Calculated distance to the site's neighbours, change in volume per atom and substitution energy for point defects in crystals that contain selenium

I ran MACE-MPA-0+D3(BJ) calculations in MACE 0.3.16 for 9 point defects in crystals that contain selenium and collected their distance to the site's neighbours, change in volume per atom and substitution energy in the table below.

```
crystal,crystal structure,defect,mean distance to neighbours (Å),change in volume (%),substitution energy (eV)
Cd2TeSe,P3m1,"Mg-doped, cell of 32 atoms",2.7092,-0.4,-1.01
In5AgSe4S4,P-42m,"Zn-doped, cell of 28 atoms",2.4282,-2.4,0.20
HfSe2,CdI2 type,"La-doped, cell of 27 atoms",2.9159,4.6,0.23
Zn2CdHgSe2S2,Pm,"Bi-doped, cell of 32 atoms",2.7614,0.5,0.55
GaSe,P6_3/mmc,"Zn-doped, −0.8% biaxial strain in the (0001) plane, cell of 32 atoms",2.4482,0.2,0.60
Al4Se3S,P3m1,"Pb-doped, +3% biaxial strain in the (0001) plane, cell of 32 atoms",2.7313,1.2,1.04
MoSeS,P-6m2,"P-doped, cell of 36 atoms",2.4085,-0.6,1.12
Zn6TeSe3S2,P3m1,"As-doped, cell of 36 atoms",2.3848,-0.2,1.54
Mg2GaCuSe4,I-42m,"As-doped, cell of 40 atoms",2.4388,0.2,1.64
```

Of all entries, La-doped HfSe2 comes out with the largest change in volume per atom (4.6 %). The smallest change in volume per atom is that of Zn-doped In5AgSe4S4, at −2.4 %. On the whole, the change in volume per atom is larger where the distance to the site's neighbours is larger. Mg-doped Cd2TeSe and As-doped Mg2GaCuSe4 go against this. Mg-doped Cd2TeSe has the larger distance to the site's neighbours of the two, 2.7092 Å compared with 2.4388 Å, but its change in volume per atom, −0.4 %, is smaller than the 0.2 % of As-doped Mg2GaCuSe4. I see the same break in the pattern for Zn-doped In5AgSe4S4 compared with As-doped Zn6TeSe3S2. Zn-doped In5AgSe4S4 has a larger distance to the site's neighbours, 2.4282 Å to 2.3848 Å, while its change in volume per atom (−2.4 %) is smaller than that of As-doped Zn6TeSe3S2 (−0.2 %). Defect energies are for neutral defects, with atoms exchanged with the pure elements.